# Volume per atom, lattice parameter c and band gap, computed for crystals of space group Cc that contain tellurium

The table lists volume per atom, lattice parameter c and band gap for 13 crystals of space group Cc that contain tellurium. All values were calculated at the r2SCAN level with the unnamed code.

| crystal | volume per atom (Å³) | c (Å) | band gap (eV) |
|---|---|---|---|
| CdAg2SnTe3S | 31.346 | 8.935 | 0.2 |
| MgAg2SnTe3S | 30.886 | 8.919 | 0.4 |
| AgHgAsTe3 | 30.757 | 8.521 | 1.0 |
| Ca2MgTe3 | 40.518 | 8.292 | 3.2 |
| Sb2TeSeS | 33.643 | 7.998 | 1.3 |
| AlGa2Cd3Bi3Te3 | 33.649 | 7.852 | 0.0 |
| ZnBeCdTe3 | 28.417 | 7.477 | 2.0 |
| MgZnTeSe | 27.631 | 7.344 | 2.4 |
| GaInTeS2 | 29.131 | 7.229 | 2.1 |
| Ga2TeSeS | 27.572 | 7.216 | 2.3 |
| Al2TeSeS | 27.320 | 7.202 | 3.0 |
| AlGaTeS2 | 25.915 | 7.156 | 2.4 |
| GaCuTeS | 22.611 | 6.854 | 0.9 |

Of all entries, CdAg2SnTe3S has the largest lattice parameter c, at 8.935 Å, and GaCuTeS the smallest, at 6.854 Å. A larger volume per atom mostly goes with a larger lattice parameter c.

Ca2MgTe3 and CdAg2SnTe3S do not follow this tendency. The volume per atom of Ca2MgTe3 is larger (40.518 Å³ vs. 31.346 Å³), yet its lattice parameter c is smaller than that of CdAg2SnTe3S (8.292 Å vs. 8.935 Å). Mean lattice parameter c: 8.792 Å for the 3 crystals that contain silver, 7.462 Å for the rest.